# Results on outward shift of the neighbours, maximum gap near the Fermi level and maximum shift of a host atom for point defects in crystals that contain thallium

This report covers 9 point defects in crystals that contain thallium. Their outward shift of the neighbours, maximum gap near the Fermi level and maximum shift of a host atom were obtained from r2SCAN calculations carried out in VASP 6.6.1 and are given in the following table.

```
crystal    crystal structure                                     defect  mean outward shift of neighbours (Å)  max. gap near the Fermi level (eV)  max. shift of a host atom (Å)
LaTlSe2                 R-3m        Se-on-Tl antisite, cell of 28 atoms                                 0.008                               1.294                            0.0
InTlTe2               I4/mcm        In-on-Tl antisite, cell of 32 atoms                                −0.014                               0.801                            0.0
NaTlO2                  R-3m               Na vacancy, cell of 27 atoms                                 0.124                               1.071                            0.1
Tl3AsSe3                 R3m        Se-on-As antisite, cell of 28 atoms                                 0.131                               0.592                            0.1
TlAgGeF6               F-43m        Ag-on-Tl antisite, cell of 36 atoms                                −0.133                               3.254                            0.1
TlAgTe                  Pnma               Tl vacancy, cell of 23 atoms                                −0.049                               0.951                            0.2
YTlS2                   R-3m         Y-on-Tl antisite, cell of 28 atoms                                −0.203                               1.819                            0.2
TlPbI3                  Cmcm  I vacancy (site 2 of 2), cell of 29 atoms                                −0.112                               1.159                            0.4
Ba2TlPCl2              P-6m2        Tl-on-Ba antisite, cell of 24 atoms                                 0.202                               0.398                            1.6
```

The values of maximum gap near the Fermi level are bounded by those of the Ag-on-Tl antisite in TlAgGeF6 and the Tl-on-Ba antisite in Ba2TlPCl2, at 3.254 eV and 0.398 eV respectively. Crystals with a larger maximum gap near the Fermi level tend to have a smaller outward shift of the neighbours, although the relation is not strict. This does not hold for the Se-on-Tl antisite in LaTlSe2 and the Tl vacancy in TlAgTe. The maximum gap near the Fermi level is 1.294 eV for the Se-on-Tl antisite in LaTlSe2 and 0.951 eV for the Tl vacancy in TlAgTe, while the outward shift of the neighbours is 0.008 Å and −0.049 Å, so the outward shift of the neighbours of the Se-on-Tl antisite in LaTlSe2 is larger.